We start from a table of 14 crystals that contain tellurium. The columns give the mean nearest-neighbour distance and formation energy, which were obtained from r2SCAN+rVV10 calculations run in VASP 6.6.1. The mean atomic mass listed here follows from the formula and does not depend on the calculations.

```
crystal,mean nearest-neighbour distance (Å),mean atomic mass (u),formation energy (eV/atom)
Cu2Ag2TeSe (P4mm),2.6731,91.6,-0.05
ReSnTe2Se2 (Pm),2.6065,119.7,-0.10
GaGe2SbTe5 (P3m1),2.9041,108.3,-0.10
TaSnTe4 (P2/m),2.8252,135.0,-0.27
Bi2Te2Se (R-3m),3.0572,150.4,-0.34
Ga2HgTe4 (I-4),2.6609,121.5,-0.34
SnPbTeSe (Pm),2.9613,133.1,-0.45
WTeS (R3m),2.5220,114.5,-0.45
Cd3Te2Se (P-3m1),2.9447,111.9,-0.46
WMoTeSe3 (P3m1),2.5677,107.4,-0.54
WMoTeSeS2 (P3m1),2.4878,91.7,-0.69
BiTeCl (P6_3mc),2.9883,124.0,-0.70
Nb3Au2TeS6 (P-62m),2.4420,82.7,-0.94
Nb3Ag2TeS6 (Amm2),2.4926,67.9,-1.00
```

As a rule, mean nearest-neighbour distance and mean atomic mass move together in this table. A larger mean nearest-neighbour distance tends to come with a higher mean atomic mass, though not in every case. Compare Cu2Ag2TeSe and WTeS. Cu2Ag2TeSe has the larger mean nearest-neighbour distance, 2.6731 Å against 2.5220 Å. But its mean atomic mass, 91.6 u, is lower than the 114.5 u of WTeS.